Calculations with LAMMPS at the EAM level supply the minimum optical phonon frequency and Young's modulus of the 11 crystals that contain nickel assembled in the table.

| crystal | structure | min. optical phonon at Γ (cm⁻¹) | Young's modulus (GPa) |
|---|---|---|---|
| Fe2CoNi | Heusler | 214.0 | 146.16 |
| Co3Ni3Cu2 | P4mm | 145.6 | 189.50 |
| NiPd3 | C2/c | 83.3 | 140.80 |
| Ni2PdPt | Pmm2 | 84.1 | 104.79 |
| Fe2Ni3Pt3 | P4mm | 93.3 | 145.24 |
| Fe3CoNi5Pt3 | Pmm2 | 74.2 | 151.14 |
| Fe2Ni3Au3 | Pmmm | 75.2 | 85.34 |
| Fe5Co4Ni | Cmmm | 47.0 | 168.18 |
| Fe2Ni3 | Immm | 65.1 | 153.41 |
| Fe2CoNi4Pt | Pmmm | 109.5 | 160.87 |
| Fe3Co3Ni5Pt | Pm | 64.4 | 159.52 |

The Young's moduli do not follow the minimum optical phonon frequencies in any recognisable way across these crystals. Fe3CoNi5Pt3 and Fe2Ni3Au3 have nearly the same minimum optical phonon frequency, 74.2 cm⁻¹ and 75.2 cm⁻¹, but clearly different Young's moduli, 151.14 GPa and 85.34 GPa.